Crystals of space group R-3m that contain lutetium: band gaps

Below are calculated values of the band gaps for 15 crystals of space group R-3m that contain lutetium. The method throughout was PBE, run in FLEUR. These runs used structures relaxed previously with PBEsol. Mean atomic masses are worked out from the formulae alone and are not part of the computed results.

```
crystal  band gap (eV)  mean atomic mass (u)
Lu                 0.0                   175
LuNbC2             0.0                    73
Lu2Y               0.0                   146
KLuS2              2.2                    70
RbLuS2             2.2                    81
LuSF               2.3                    75
LuSeF              1.6                    91
LuScTe2            0.0                   119
LuTeF              0.3                   107
CsLuS2             2.0                    93
LuTlS2             1.1                   111
CsLuF4             6.4                    64
LuYAg6             0.0                   114
RbLuF4             6.4                    56
LuOF               3.6                    70
```

Splitting the table, the 6 crystals that contain fluorine average 3.4 eV in band gap, and the rest average 0.8 eV. Where the band gap is larger, the mean atomic mass is mostly lower, though not in every case. It does not hold for CsLuS2 against LuNbC2: band gap 2.0 eV against 0.0 eV, but mean atomic mass 93 u against 73 u, so the mean atomic mass of CsLuS2 is higher.

As is usual with PBE, the band gaps here are likely smaller than measured ones.